Band gap and lattice parameter c for a set of crystals of space group Pnna that contain oxygen

The following table summarises the band gap and lattice parameter c obtained so far for 6 crystals of space group Pnna that contain oxygen. Every value comes from a calculation with PBE, run in the unnamed plane-wave code.

```
crystal  band gap (eV)  c (Å)
TaSbO4            3.07   5.02
NbBiO4            3.05   5.08
TaAsO4            2.83   5.07
NbSbO4            2.57   5.05
NbAsO4            2.47   5.09
SbAsO4            1.92   4.89
```

The largest band gap in the table belongs to TaSbO4 (3.07 eV), and the smallest to SbAsO4 (1.92 eV). Within this set, the band gap does not follow the lattice parameter c in any recognisable way. The values NbAsO4 2.47 eV, NbSbO4 2.57 eV, NbBiO4 3.05 eV show the band gap rising with every step down the group of the one element that changes. The mean band gap of the 3 crystals that contain arsenic is 2.41 eV. The crystals that remain have a mean band gap of 2.90 eV.